## Calculated values of change in volume per atom, distance to the site's neighbours and substitution energy for point defects in crystals that contain germanium

For 7 point defects in crystals that contain germanium, the change in volume per atom, distance to the site's neighbours and substitution energy were calculated with r2SCAN, using VASP. The results are collected in the following table.

```
crystal     crystal structure                      defect  change in volume (%)  mean distance to neighbours (Å)  substitution energy (eV)
CaPd2Ge2               I4/mmm  Sr-doped, cell of 25 atoms                  1.21                             3.34                     0.039
GeSn2Te2Se               P3m1  As-doped, cell of 24 atoms                 -2.80                             3.02                     0.496
Ta3SiGe5                   C2  Zr-doped, cell of 27 atoms                  1.22                             2.82                    -0.908
SiGe9                   I-4m2   P-doped, cell of 30 atoms                  0.04                             2.42                     0.750
MgZnGeO4                 Imma  Cu-doped, cell of 28 atoms                 -0.16                             2.08                     2.110
Si3Ge                    Imm2   C-doped, cell of 32 atoms                 -4.04                             2.05                     1.767
Zn2SiGeP4                 I-4   B-doped, cell of 32 atoms                 -2.65                             2.03                     1.376
```

As a tendency, the distance to the site's neighbours decreased across the table as the substitution energy increased. An exception was found in Cu-doped MgZnGeO4 and B-doped Zn2SiGeP4. Although the substitution energy was higher for Cu-doped MgZnGeO4 (2.110 eV) than for B-doped Zn2SiGeP4 (1.376 eV), the distance to the site's neighbours of Cu-doped MgZnGeO4 was larger: 2.08 Å against 2.03 Å. The highest substitution energy in the table was that of Cu-doped MgZnGeO4, 2.110 eV, and the lowest was that of Zr-doped Ta3SiGe5, -0.908 eV.

The defect energies referred to neutral defects and to atoms exchanged with the pure elements.